For this screening we calculated the band gap, electron affinity and ionisation energy of 6 films that contain oxygen using PBE0@PBE as implemented in GPAW, and the results are collected in the table. Structural relaxation was done in a separate step with PBE, ahead of these calculations.

| crystal | crystal structure | film | band gap (eV) | electron affinity (eV) | ionisation energy (eV) |
|---|---|---|---|---|---|
| Bi2SeO2(101) | I4/mmm | 11.2 Å | 2.746 | 2.784 | 5.53 |
| NaAuO2(100) | C2/m | 8.9 Å | 3.356 | 3.832 | 7.19 |
| MgZnO2(11-20) | P3m1 | 6.6 Å | 4.679 | 3.007 | 7.69 |
| TaAlO4(010) | Pbcn | 17.1 Å | 5.873 | 2.772 | 8.65 |
| LaNbO4(001) | I4_1/a | 5.9 Å | 7.069 | 1.328 | 8.40 |
| SiO2(100) | I4_1/amd | 3.5 Å | 7.597 | 2.281 | 9.88 |

At the top of the range, the band gap of SiO2(100) is largest, at 7.597 eV. At the bottom sits Bi2SeO2(101), with 2.746 eV. Sorting the table by band gap shows that the ionisation energy mostly increases along with it, in the sense that a larger band gap tends to go with a higher ionisation energy. Compare LaNbO4(001) with TaAlO4(010): the band gap is larger for LaNbO4(001) (7.069 eV against 5.873 eV), while the ionisation energy is lower (8.40 eV against 8.65 eV).